### Data on crystals of the CsCl type: density and band gap

This table gives density and band gap for 7 crystals of the CsCl type. They were computed in VASP at the r2SCAN level.

\begin{tabular}{lrr}
\hline
crystal & density (g/cm³) & band gap (eV) \\
\hline
AlPt & 12.81 & 0.00 \\
SnSe & 6.64 & 0.00 \\
CaIn & 4.53 & 0.00 \\
CsCl & 3.93 & 5.91 \\
RbCl & 3.30 & 5.76 \\
NaCl & 2.37 & 4.95 \\
KCl & 2.31 & 5.81 \\
\hline
\end{tabular}

The band gap follows no steady trend in the series NaCl 4.95 eV, KCl 5.81 eV, RbCl 5.76 eV, CsCl 5.91 eV. Across the table, the density tends to be lower in crystals whose band gap is larger. The tendency does not hold for CsCl and NaCl. Although the band gap of CsCl, 5.91 eV, is larger than that of NaCl, 4.95 eV, its density of 3.93 g/cm³ is higher than the 2.37 g/cm³ of NaCl.